Using UPET 0.3.1 and PET-OMAD-S, we determined the longitudinal speed of sound, Young's modulus and Poisson's ratio of 6 crystals that contain tungsten. The table summarizes these results.

| crystal | structure | longitudinal speed of sound (km/s) | Young's modulus (GPa) | Poisson's ratio |
|---|---|---|---|---|
| La2WO6 | Ccce | 3.11 | 54 | 0.25 |
| MgZn3W4N8 | C2/m | 6.00 | 282 | 0.32 |
| HfWO5 | Pmc2_1 | 3.83 | 84 | 0.18 |
| VW3Si8 | P2/m | 6.96 | 384 | 0.19 |
| VWN2 | Imm2 | 7.19 | 496 | 0.26 |
| V2WC3 | P-62c | 7.80 | 495 | 0.23 |

Of the crystals listed, VWN2 had the highest Young's modulus (496 GPa) and La2WO6 the lowest (54 GPa). In general, a higher longitudinal speed of sound went together with a higher Young's modulus, although not in every case.

One deviation concerned V2WC3 and VWN2. Although V2WC3 had the higher longitudinal speed of sound, with 7.80 km/s against 7.19 km/s, its Young's modulus (495 GPa) was lower than that of VWN2 (496 GPa). For the 3 crystals that contain vanadium, the mean Young's modulus came to 458 GPa. For the remaining crystals it came to 140 GPa.